# Volume per atom and density of crystals that contain selenium

For 7 crystals that contain selenium, the table gives the volume per atom and density as calculated in GPAW 26.7.0 at the PBE level.

```
crystal      structure  volume per atom (Å³)  density (g/cm³)
Sr3GeSe           P3m1                 36.27              3.8
GaIn3Te2Se2       F222                 30.12              5.7
BiSe         rock salt                 29.17              8.2
MgIn2Se4        spinel                 26.70              5.1
MgPbSe2         I4/mcm                 24.98              6.5
ZrHfSe4         P4/mmm                 23.71              6.8
GeP2Se4          I-4m2                 21.56              5.0
```

BiSe has the highest density in the table, 8.2 g/cm³, and Sr3GeSe has the lowest density, 3.8 g/cm³. Knowing the volume per atom of a crystal in this table tells little about its density. The density of a crystal is its mean atomic mass over its volume per atom. For masses in u and volumes in Å³, the factor 1.6605 converts this ratio to g/cm³.